Table of calculated density of states near the Fermi level and net spin moment per atom: crystals that contain vanadium

For 13 crystals that contain vanadium, the density of states near the Fermi level and net spin moment per atom were calculated with PBE, using VASP. The results are given in the table below. The structures used here come from an earlier relaxation with PBEsol. The mean atomic mass is taken from the formula of each crystal and was not calculated.

| crystal | DOS within 0.2 eV of the Fermi level (states/eV per atom) | mean atomic mass (u) | net moment per atom (μB) |
|---|---|---|---|
| TiVCd3Cu3 (P4mm) | 0.73 | 78.3 | 0.07 |
| TiTa2VGe4 (P2/m) | 0.69 | 93.9 | 0.10 |
| Sr2VSnS6 (P-3m1) | 0.34 | 53.7 | 0.10 |
| HfVSiC (R3m) | 0.66 | 67.4 | 0.11 |
| HfVO4 (I-4m2) | 0.57 | 48.9 | 0.17 |
| Mg2VFeO6 (P4/mmm) | 0.27 | 25.1 | 0.24 |
| V3Ni4Si (Pm) | 1.06 | 52.0 | 0.25 |
| VNiSi (half-Heusler) | 1.30 | 45.9 | 0.30 |
| VBO3 (R-3c) | 0.39 | 21.9 | 0.40 |
| YVO3 (Imma) | 0.53 | 37.6 | 0.40 |
| V3As2Se3 (P-62m) | 0.67 | 67.4 | 0.43 |
| V2Mn2SiGe (P4mm) | 0.68 | 52.1 | 0.50 |
| VPb3 (Pm-3n) | 0.82 | 168.1 | 0.78 |

The net spin moment per atom does not follow the mean atomic mass in any clear way across this set. The net spin moment per atom ranges from 0.07 μB for TiVCd3Cu3 to 0.78 μB for VPb3.